### Crystals of space group I4/mmm: Young's modulus and elastic constant C33

The following data cover 10 crystals of space group I4/mmm. Their Young's modulus and elastic constant C33 were calculated with EAM, using LAMMPS.

```
crystal   Young's modulus (GPa)  C33 (GPa)
Co3Pd2                   157.20      202.2
Fe4Ni3Pt                 135.26      194.9
TaNi3                    229.55      276.8
Pd2Pt3                   174.49      310.2
Fe5Cu3                    89.28      140.0
AlPd7                    124.12      202.8
Ag5Pd3                   105.49      154.0
Cu3Pt2                   139.05      186.7
FeCo4Pt3                 147.54      216.6
TaW6                     365.15      462.2
```

At 462.2 GPa, the elastic constant C33 of TaW6 is the highest in the table. The elastic constant C33 of Fe5Cu3, at 140.0 GPa, is the lowest. Crystals with a higher Young's modulus tend to have a higher elastic constant C33 as well. Cu3Pt2 is an exception: its Young's modulus is higher than that of AlPd7 (139.05 GPa against 124.12 GPa), yet its elastic constant C33 is lower (186.7 GPa against 202.8 GPa).